Here we give the density, formation energy and mean nearest-neighbour distance for 12 crystals that contain cobalt. These are calculated values, obtained with PBE in SIESTA.

```
crystal,structure,density (g/cm³),formation energy (eV/atom),mean nearest-neighbour distance (Å)
CoNiPdRuSi8,Cm,5.2,-0.31,2.355
Ti2Co3Mo3,Amm2,8.3,0.11,2.548
MgCo2O3,Cmc2_1,4.5,-1.37,1.934
CoNiSi,Pnma,7.4,-0.50,2.322
CoNiSi4,C2/m,4.8,-0.41,2.322
CoAgBr2,R3m,5.4,-0.07,2.478
Co3PdSi2Ge2,Pm,7.5,-0.33,2.334
FeCo8Se8,Fm-3m,7.0,-0.07,2.305
Co3Ni2Si10,C2/m,4.9,-0.43,2.313
TaCo2Cu,P4/mmm,12.1,-0.12,2.555
YHfCoNi,Pmc2_1,9.0,-0.28,2.627
TiCoNi2Ge4,Pm,7.2,-0.20,2.422
```

- The mean nearest-neighbour distance ranges from 1.934 Å for MgCo2O3 to 2.627 Å for YHfCoNi.
- Crystals with a higher density tend to have a larger mean nearest-neighbour distance as well, though not without exceptions.
- CoNiSi goes against the trend when set beside CoAgBr2. Its density is higher, 7.4 g/cm³ against 5.4 g/cm³, while its mean nearest-neighbour distance is smaller, 2.322 Å against 2.478 Å.